Calculated maximum shift of a host atom and maximum gap near the Fermi level of helium interstitials

This table collects the maximum shift of a host atom and maximum gap near the Fermi level of 7 helium interstitials. The values come from PBEsol calculations carried out in VASP 6.6.1.

```
crystal    crystal structure                                                                      defect  max. shift of a host atom (Å)  max. gap near the Fermi level (eV)
Sc3Al2N5                C2/m                                           He interstitial, cell of 31 atoms                           0.11                                 0.7
MgTe                    Imm2  He interstitial, +0.5% biaxial strain in the (110) plane, cell of 33 atoms                           0.03                                 2.3
Ba2SrP2O8               R-3m                                           He interstitial, cell of 27 atoms                           0.53                                 5.4
Si2C3                  I-4m2                                           He interstitial, cell of 51 atoms                           0.06                                 1.3
MgZnS2                 P-4m2  He interstitial, +1.5% biaxial strain in the (001) plane, cell of 33 atoms                           0.07                                 2.5
SiC              zinc blende                                           He interstitial, cell of 55 atoms                           0.05                                 1.4
Ga4InN5                  I-4                                           He interstitial, cell of 31 atoms                           0.04                                 1.2
```

No clear relation between maximum shift of a host atom and maximum gap near the Fermi level is apparent in this table. Of all entries, the He interstitial in Ba2SrP2O8 has the largest maximum gap near the Fermi level, at 5.4 eV. The He interstitial in Sc3Al2N5 has the smallest, at 0.7 eV.